The maximum shift of a host atom, defect formation energy, outward shift of the neighbours and density of states near the Fermi level shown below were not measured but calculated, with PBE in the unnamed code, for 9 titanium vacancies.

| crystal | crystal structure | defect | max. shift of a host atom (Å) | defect formation energy (eV) | mean outward shift of neighbours (Å) | DOS within 0.4 eV of the Fermi level (states/eV per atom) |
|---|---|---|---|---|---|---|
| Ti3Al2W3C4 | P-3m1 | Ti vacancy (6-fold site), cell of 47 atoms | 0.052 | 5.6 | 0.0 | 0.401 |
| Ti2C | Fd-3m | Ti vacancy, cell of 23 atoms | 0.069 | 3.8 | 0.1 | 0.718 |
| Ti2SiGe | Pmmm | Ti vacancy (site 1 of 2), −1.2% biaxial strain in the (100) plane, cell of 31 atoms | 0.084 | 1.5 | 0.0 | 0.689 |
| Ti6AgAu | Fm-3m | Ti vacancy, cell of 31 atoms | 0.098 | 1.8 | -0.1 | 1.606 |
| Zr2Ti3N5 | R-3m | Ti vacancy (site 1 of 2), cell of 39 atoms | 0.105 | 3.5 | 0.1 | 0.364 |
| ZrTiN2 | R-3m | Ti vacancy, cell of 31 atoms | 0.109 | 3.5 | 0.1 | 0.343 |
| HfTi2N3 | P2/m | Ti vacancy (site 1 of 3), cell of 23 atoms | 0.131 | 2.4 | 0.1 | 0.344 |
| TiSe | Pnma | Ti vacancy, cell of 31 atoms | 0.159 | 1.1 | 0.0 | 0.727 |
| TiCoSi | P-62m | Ti vacancy, cell of 26 atoms | 0.392 | 3.1 | 0.0 | 0.740 |

The density of states near the Fermi level and the outward shift of the neighbours generally move in opposite directions here: where the density of states near the Fermi level is higher, the outward shift of the neighbours is usually smaller. Not every pair follows the trend, however. The Ti vacancy in Ti2C has a higher density of states near the Fermi level than the Ti vacancy in Ti3Al2W3C4, with 0.718 states/eV per atom compared with 0.401 states/eV per atom, but its outward shift of the neighbours of 0.1 Å is larger than the 0.0 Å of the Ti vacancy in Ti3Al2W3C4. Looking only at the density of states near the Fermi level, we could hardly tell the Ti vacancy in Ti2C (0.718 states/eV per atom) from the Ti vacancy in TiSe (0.727 states/eV per atom). Their outward shift of the neighbours, on the other hand, is clearly different, with 0.1 Å and 0.0 Å. Averaged over the 3 crystals that contain nitrogen, the density of states near the Fermi level is 0.350 states/eV per atom. For all the other crystals, the average is 0.814 states/eV per atom.

All defects here are neutral, and their energies refer to atoms exchanged with the pure elements.